Computed values of electron affinity and band gap for films that contain silver

This table holds calculated electron affinity and band gap for 7 films that contain silver. I ran the calculations in CP2K 2026.2 at the PBEsol level.

\begin{tabular}{lrrrr}
\hline
crystal & crystal structure & film & electron affinity (eV) & band gap (eV) \\
\hline
Ag6TeO6(10-11) & R-3 & 10.0 Å & 5.38 & 0.22 \\
KAgO2(010) & P2\_1/c & 7.4 Å & 3.85 & 0.33 \\
Cu4Ag2S3(001) & – & 8 Å, Ag at the surface & 3.46 & 0.48 \\
Cu2AgCl3(100) & I-4m2 & 7.5 Å & 4.33 & 0.93 \\
Li3Ag2I5(110) & – & 10 Å, Ag at the surface & 4.18 & 1.66 \\
AlAgTe2(11-20) & P3m1 & 4.4 Å & 3.00 & 2.22 \\
NaAgH2F4(010) & C2/m & 7.0 Å & 3.17 & 2.64 \\
\hline
\end{tabular}

As a rule, the electron affinity falls as the band gap rises in this table, though not in every case. I note Cu2AgCl3(100) and KAgO2(010) as one departure from the rule. The band gap of Cu2AgCl3(100) (0.93 eV) is larger than that of KAgO2(010) (0.33 eV), and still its electron affinity, 4.33 eV, is larger than 3.85 eV. The electron affinity ranges from 3.00 eV for AlAgTe2(11-20) to 5.38 eV for Ag6TeO6(10-11).